Crystals of space group P3m1, calculated minimum direct gaps

The minimum direct gaps of 9 crystals of space group P3m1 were calculated with mBJ, using VASP 6.6.1, and are given in the table. Geometries come from an earlier relaxation with PBEsol. Mean atomic mass is not a calculated result. It follows from the formula.

| crystal | mean atomic mass (u) | minimum direct gap (eV) |
|---|---|---|
| ZnS | 48.72 | 3.837 |
| MgZnSe2 | 61.91 | 3.098 |
| MgCdSe2 | 73.66 | 2.651 |
| GaInN2 | 53.14 | 1.437 |
| SrGaGeH | 57.75 | 1.233 |
| MgHgSe2 | 95.71 | 1.193 |
| SiGe5 | 65.21 | 1.083 |
| In2AsP | 83.88 | 1.049 |
| GaInAs2 | 83.60 | 0.590 |

On the whole, minimum direct gap runs against mean atomic mass: the higher the mean atomic mass, the smaller the minimum direct gap, with exceptions. One exception: the mean atomic mass of MgZnSe2 is higher than that of GaInN2, 61.91 u against 53.14 u, yet its minimum direct gap, 3.098 eV, is larger than 1.437 eV. A further exception is MgCdSe2 versus SrGaGeH. Despite the higher mean atomic mass of MgCdSe2, 73.66 u against 57.75 u, its minimum direct gap is larger, 2.651 eV against 1.233 eV. For the 3 crystals that contain indium, mean minimum direct gap is 1.025 eV. For all others it is 2.183 eV.